**Calculated change in volume per atom and distance to the site's neighbours for a set of point defects in crystals that contain copper**

I calculated the change in volume per atom and distance to the site's neighbours of 10 point defects in crystals that contain copper with HSE12 in the unnamed code. The results are in the table.

| crystal | crystal structure | defect | change in volume (%) | mean distance to neighbours (Å) |
|---|---|---|---|---|
| GaCuTe2 | I-42d | Al-doped, cell of 40 atoms | 0.05 | 2.628 |
| Cu2AgPS4 | Pmn2_1 | Pb-doped, cell of 32 atoms | 5.21 | 2.754 |
| LaCuO2 | R-3m | 12.5% Cd | 1.60 | 2.126 |
| GaCuO2 | Pna2_1 | Al-doped, cell of 32 atoms | -0.71 | 1.764 |
| Cu4Pd | C2/m | Ni-doped, cell of 30 atoms | -1.35 | 2.560 |
| ZnCu2GeS4 | Pmn2_1 | Si-doped, cell of 32 atoms | -0.75 | 2.141 |
| CuAsS | Pnma | Cl-doped, cell of 24 atoms | 1.58 | 2.535 |
| Cu2ZnSnSe4 | I-4 | S-doped, cell of 40 atoms | -0.78 | 2.366 |
| MgCu2O3 | Pmmn | As-doped, cell of 48 atoms | 4.15 | 2.364 |
| CuPd | CsCl type | Pt-doped, cell of 32 atoms | 0.98 | 2.659 |

Pb-doped Cu2AgPS4 has the largest distance to the site's neighbours in the table (2.754 Å). The smallest distance to the site's neighbours belongs to Al-doped GaCuO2 (1.764 Å). In this table the change in volume per atom and the distance to the site's neighbours show no clear relation. The mean distance to the site's neighbours is 2.085 Å for the 3 crystals that contain oxygen and 2.520 Å for the remainder.